Table of mean nearest-neighbour distance, minimum optical phonon frequency, maximum zone-centre phonon frequency without LO shift and minimum direct gap for crystals that contain aluminium

The table lists the mean nearest-neighbour distance, minimum optical phonon frequency, maximum zone-centre phonon frequency without LO shift and minimum direct gap of 8 crystals that contain aluminium, as calculated with PBE in the unnamed code.

```
crystal             structure  mean nearest-neighbour distance (Å)  min. optical phonon at Γ (cm⁻¹)  max. phonon at Γ, no LO shift (cm⁻¹)  minimum direct gap (eV)
LuScAl2O6              P2_1/c                                1.858                             -105                                802.76                     3.02
AlGaCu2O4               P-3m1                                1.898                               62                                745.87                     1.95
AlGaO3                    R-3                                1.899                              167                                684.65                     3.93
NbAlO4                   Pnc2                                1.902                              141                                843.88                     3.33
AlIn2N3                P6_3mc                                2.035                               52                                761.03                     0.40
LaAlO3       cubic perovskite                                2.064                              135                                638.55                     3.63
AlGaIn2AsP3              Pmm2                                2.459                               64                                378.04                     0.83
AlAgSe2                 I-42d                                2.488                               28                                342.52                     1.10
```

Of all crystals in the table, LuScAl2O6 has the smallest mean nearest-neighbour distance (1.858 Å) and AlAgSe2 the largest (2.488 Å). When the crystals are compared by mean nearest-neighbour distance, those with the larger values are mostly found to have a lower maximum zone-centre phonon frequency without LO shift. This does not hold for every pair. NbAlO4 has a larger mean nearest-neighbour distance than AlGaCu2O4 (1.902 Å against 1.898 Å), but a higher maximum zone-centre phonon frequency without LO shift (843.88 cm⁻¹ against 745.87 cm⁻¹). A further exception is seen for AlIn2N3 and AlGaO3, where AlIn2N3 has the larger mean nearest-neighbour distance (2.035 Å vs. 1.899 Å) while its maximum zone-centre phonon frequency without LO shift, 761.03 cm⁻¹, is higher than that of AlGaO3, 684.65 cm⁻¹.

Negative values in the phonon table stand for imaginary frequencies, which means that the structure is not stable in this form.